I calculated the ionisation energy, electron affinity, mean nearest-neighbour distance and minimum direct gap of 7 films that contain scandium with r2SCAN+D3(BJ)-ATM in the unnamed code, and the results are in the table below.

```
crystal          crystal structure    film  ionisation energy (eV)  electron affinity (eV)  mean nearest-neighbour distance (Å)  minimum direct gap (eV)
ScHfTaO6(100)               P4_2nm   4.8 Å                     8.0                   3.515                                 1.91                     4.58
Sc2TaNbO8(010)                Cmmm  10.4 Å                     7.3                   4.843                                 1.97                     2.48
Sc6TeO12(10-11)                R-3  11.8 Å                     6.4                   2.909                                 1.96                     3.56
ScInN2(11-20)                 P3m1   3.6 Å                     4.6                   2.795                                 2.02                     1.95
ScIn2Cu3O6(010)               C2/m  14.8 Å                     4.3                   3.432                                 1.89                     0.84
Sc3InN4(110)                P4/mmm   9.1 Å                     4.0                   2.603                                 2.20                     1.43
Sc4InN5(110)                I4/mmm   4.5 Å                     3.8                   2.325                                 2.15                     1.48
```

- The smallest minimum direct gap belongs to ScIn2Cu3O6(010), at 0.84 eV. The largest belongs to ScHfTaO6(100), at 4.58 eV.
- Crystals with a higher ionisation energy mostly have a larger minimum direct gap as well.
- Compare ScIn2Cu3O6(010) and Sc4InN5(110): the ionisation energy is higher for ScIn2Cu3O6(010) (4.3 eV, against 3.8 eV), but the minimum direct gap is smaller (0.84 eV, against 1.48 eV).
- On average, the minimum direct gap is 1.43 eV for the 4 crystals that contain indium and 3.54 eV for the remaining ones.